**Crystals of space group P4/mmm and their transverse speed of sound and bulk modulus**

Here are 10 crystals of space group P4/mmm. The columns show transverse speed of sound and bulk modulus. These are calculated values. The method is PBE, and the program is VASP.

```json
[
  {"crystal": "Sc2PN", "transverse speed of sound (km/s)": 4.989, "bulk modulus (GPa)": 124},
  {"crystal": "TaVC2", "transverse speed of sound (km/s)": 4.552, "bulk modulus (GPa)": 306},
  {"crystal": "Y2PN", "transverse speed of sound (km/s)": 3.996, "bulk modulus (GPa)": 105},
  {"crystal": "Al5Ni3Cu2", "transverse speed of sound (km/s)": 3.407, "bulk modulus (GPa)": 143},
  {"crystal": "La2PN", "transverse speed of sound (km/s)": 3.065, "bulk modulus (GPa)": 86},
  {"crystal": "BaCdO2", "transverse speed of sound (km/s)": 2.441, "bulk modulus (GPa)": 80},
  {"crystal": "CoCu", "transverse speed of sound (km/s)": 2.434, "bulk modulus (GPa)": 166},
  {"crystal": "Cd2TeS", "transverse speed of sound (km/s)": 2.041, "bulk modulus (GPa)": 57},
  {"crystal": "LiHgO", "transverse speed of sound (km/s)": 1.734, "bulk modulus (GPa)": 63},
  {"crystal": "RbKBr2", "transverse speed of sound (km/s)": 1.396, "bulk modulus (GPa)": 15}
]
```

The bulk modulus and the transverse speed of sound tend to rise together. A higher bulk modulus usually comes with a higher transverse speed of sound. Some crystals may not follow. Not every pair fits. CoCu has the higher bulk modulus, 166 GPa compared with 105 GPa for Y2PN. Its transverse speed of sound, 2.434 km/s, is lower than the 3.996 km/s of Y2PN. Here the transverse speed of sound drops steadily: Sc2PN 4.989 km/s, Y2PN 3.996 km/s, La2PN 3.065 km/s. The only change is one element, going down its group. 3 of the crystals contain phosphorus. Their mean transverse speed of sound is 4.017 km/s. For the others it is 2.572 km/s. Among these crystals, Sc2PN has the highest transverse speed of sound. RbKBr2 has the lowest one.